Densities of states near the Fermi level for crystals that contain lutetium

Here are densities of states near the Fermi level for 12 crystals that contain lutetium. The calculations used r2SCAN+rVV10 and were carried out in VASP 6.6.1. The structures used here come from an earlier relaxation with PBEsol. The mean atomic mass is not a result of the calculations. It follows from the formula.

| crystal | structure | mean atomic mass (u) | DOS within 0.2 eV of the Fermi level (states/eV per atom) |
|---|---|---|---|
| LuTiAl2O6 | P4/mmm | 37.3 | 0.131 |
| LuVO3 | Imma | 54.8 | 0.370 |
| LuS | rock salt | 103.5 | 0.390 |
| LuIn3 | Cu3Au type | 129.9 | 0.418 |
| LuPtBi | P4_2/mmc | 193.0 | 0.420 |
| Lu4Ag2AuIr | R-3m | 163.1 | 0.532 |
| LuMg6Hf | P-6m2 | 62.4 | 0.561 |
| LuOs2Si2 | I4/mmm | 122.3 | 0.562 |
| LaLuFe4 | F-43m | 89.5 | 0.707 |
| LuMg6Sc | P-6m2 | 45.7 | 0.804 |
| LuYFe4 | F-43m | 81.2 | 0.818 |
| LuFe2 | cubic Laves | 95.6 | 0.991 |

The density of states near the Fermi level ranges from 0.131 states/eV per atom for LuTiAl2O6 to 0.991 states/eV per atom for LuFe2. In this table, mean atomic mass and density of states near the Fermi level show no clear relation. The 3 crystals that contain iron have a mean density of states near the Fermi level of 0.839 states/eV per atom. The others have a mean of 0.465 states/eV per atom.